### Single layers: computed band gap, electron affinity and ionisation energy

The table below gives the band gap, electron affinity and ionisation energy of 12 single layers, all calculated with revPBE in VASP. The structures used here were relaxed beforehand with PBE.

| crystal | band gap (eV) | electron affinity (eV) | ionisation energy (eV) |
|---|---|---|---|
| Zr2PtSnSe8 | 0.45 | 5.1 | 5.519 |
| Ge4TeSe3 | 1.08 | 3.2 | 4.321 |
| GeSnS4 | 1.05 | 5.4 | 6.472 |
| Ge8Te5Se3 | 0.96 | 3.2 | 4.210 |
| GaTe | 1.49 | 3.5 | 4.985 |
| Zr2PtSnS8 | 1.00 | 5.3 | 6.311 |
| GaSe | 1.87 | 3.6 | 5.502 |
| GeTe | 0.84 | 3.3 | 4.112 |
| GeSnSe4 | 0.31 | 5.4 | 5.722 |
| Ga2TeSe | 1.49 | 3.7 | 5.215 |
| GeSe | 1.16 | 3.3 | 4.419 |
| Ge2TeSe | 1.01 | 3.2 | 4.243 |

The mean electron affinity is 5.3 eV for the 4 crystals that contain tin and 3.4 eV for the remainder. In most cases, the crystal with the larger electron affinity also has the higher ionisation energy. GeTe and Ge4TeSe3 go against this. The electron affinity of GeTe is larger (3.3 eV against 3.2 eV), but its ionisation energy is lower (4.112 eV against 4.321 eV).